This table holds calculated density, density of states near the Fermi level and maximum zone-centre phonon frequency without LO shift for 9 crystals of space group P4/mmm. The method is PBE, the unnamed program. Unlike the other columns, the mean atomic mass comes from the formula alone.

```
crystal,density (g/cm³),mean atomic mass (u),DOS within 0.2 eV of the Fermi level (states/eV per atom),"max. phonon at Γ, no LO shift (cm⁻¹)"
Ru2SiGe,9.43,76,0.17,267
Mg6Zn2CN,3.05,30,0.33,584
TaVC2,10.35,64,0.51,678
Ti2MnRu,7.49,63,0.63,336
CuAu,14.42,130,0.32,185
Sc2SnPbO6,6.22,51,0.71,678
Na4Zn2CS2,2.91,33,0.30,339
ZrNbPb2O6,8.14,69,0.36,641
ZnHgS2,7.10,83,0.27,279
```

The density of states near the Fermi level ranges from 0.17 states/eV per atom for Ru2SiGe to 0.71 states/eV per atom for Sc2SnPbO6. Maximum zone-centre phonon frequency without LO shift and density of states near the Fermi level tend to rise together, with a higher maximum zone-centre phonon frequency without LO shift mostly paired with a higher density of states near the Fermi level. Exceptions exist. For Mg6Zn2CN, the maximum zone-centre phonon frequency without LO shift is 584 cm⁻¹ and the density of states near the Fermi level 0.33 states/eV per atom, for Ti2MnRu they are 336 cm⁻¹ and 0.63 states/eV per atom, so the maximum zone-centre phonon frequency without LO shift of Mg6Zn2CN is higher while its density of states near the Fermi level is lower. For Ti2MnRu, maximum zone-centre phonon frequency without LO shift 336 cm⁻¹ and density of states near the Fermi level 0.63 states/eV per atom, for Na4Zn2CS2, 339 cm⁻¹ and 0.30 states/eV per atom: close in maximum zone-centre phonon frequency without LO shift, clearly apart in density of states near the Fermi level.